### Fermi velocity and density of states near the Fermi level calculated for elemental crystals

Calculated values of the Fermi velocity and density of states near the Fermi level are reported for 16 elemental crystals. All calculations were performed with Elk at the PBE+SOC level. Structural relaxation was performed separately, using PBE, before the properties were computed.

```
crystal	mean Fermi velocity (×10⁵ m/s)	DOS within 0.2 eV of the Fermi level (states/eV per atom)
Ag (hcp)	13.41	0.283
Cu (fcc)	10.75	0.312
In (fcc)	14.09	0.461
Au (fcc)	12.70	0.308
Pt (fcc)	3.87	1.648
Au (bcc)	13.24	0.301
Ti (bcc)	2.93	2.320
Nb (bcc)	5.46	1.559
Ta (hcp)	4.55	1.339
Se (Pm-3m)	15.23	0.506
Pd (fcc)	2.71	2.170
Ni (fcc)	2.78	1.668
Ir (fcc)	7.12	0.955
Ti (hcp)	2.72	1.083
Al (hcp)	15.06	0.408
Ti (fcc)	3.36	1.724
```

A higher Fermi velocity is generally accompanied by a lower density of states near the Fermi level, although the trend is not strict. One counterexample is found in Se, whose Fermi velocity is higher than that of Au (fcc) (15.23 ×10⁵ m/s against 12.70 ×10⁵ m/s) while its density of states near the Fermi level is higher (0.506 states/eV per atom against 0.308 states/eV per atom). Among the crystals listed, Se exhibits the highest Fermi velocity, at 15.23 ×10⁵ m/s, while Pd exhibits the lowest, at 2.71 ×10⁵ m/s. The mean Fermi velocity is 3.00 ×10⁵ m/s for the 3 members that contain titanium and 9.31 ×10⁵ m/s for the remainder of the set. A close match in Fermi velocity between Pd (2.71 ×10⁵ m/s) and Ti (hcp) (2.72 ×10⁵ m/s) is not reflected in the density of states near the Fermi level, which amounts to 2.170 states/eV per atom and 1.083 states/eV per atom, respectively.